Band gap, maximum zone-centre phonon frequency without LO shift, density and mean nearest-neighbour distance in a set of crystals that contain tellurium

Listed below are 6 crystals that contain tellurium together with their band gap, maximum zone-centre phonon frequency without LO shift, density and mean nearest-neighbour distance, each obtained from an LAK calculation in VASP.

```json
[
  {"crystal": "Rb2Te", "structure": "antifluorite", "band gap (eV)": 2.125, "max. phonon at Γ, no LO shift (cm⁻¹)": 86.93, "density (g/cm³)": 3.14, "mean nearest-neighbour distance (Å)": 3.7149},
  {"crystal": "BiTe", "structure": "rock salt", "band gap (eV)": 0.000, "max. phonon at Γ, no LO shift (cm⁻¹)": 76.27, "density (g/cm³)": 7.67, "mean nearest-neighbour distance (Å)": 3.3145},
  {"crystal": "LaTe", "structure": "rock salt", "band gap (eV)": 0.000, "max. phonon at Γ, no LO shift (cm⁻¹)": 141.69, "density (g/cm³)": 6.16, "mean nearest-neighbour distance (Å)": 3.3001},
  {"crystal": "YTe", "structure": "rock salt", "band gap (eV)": 0.000, "max. phonon at Γ, no LO shift (cm⁻¹)": 162.35, "density (g/cm³)": 5.89, "mean nearest-neighbour distance (Å)": 3.1246},
  {"crystal": "Cd2TeSe", "structure": "P3m1", "band gap (eV)": 0.739, "max. phonon at Γ, no LO shift (cm⁻¹)": 176.19, "density (g/cm³)": 5.28, "mean nearest-neighbour distance (Å)": 2.7575},
  {"crystal": "BeTeO4", "structure": "I-4", "band gap (eV)": 3.535, "max. phonon at Γ, no LO shift (cm⁻¹)": 848.29, "density (g/cm³)": 3.73, "mean nearest-neighbour distance (Å)": 1.6575}
]
```

Taken as a whole, the table suggests that a lower maximum zone-centre phonon frequency without LO shift usually accompanies a larger mean nearest-neighbour distance. Rb2Te and BiTe illustrate an exception: the mean nearest-neighbour distance of Rb2Te (3.7149 Å) is larger than that of BiTe (3.3145 Å), but the maximum zone-centre phonon frequency without LO shift of Rb2Te (86.93 cm⁻¹) is higher than that of BiTe (76.27 cm⁻¹). In terms of maximum zone-centre phonon frequency without LO shift, BeTeO4 (848.29 cm⁻¹) and BiTe (76.27 cm⁻¹) mark the two ends of the range.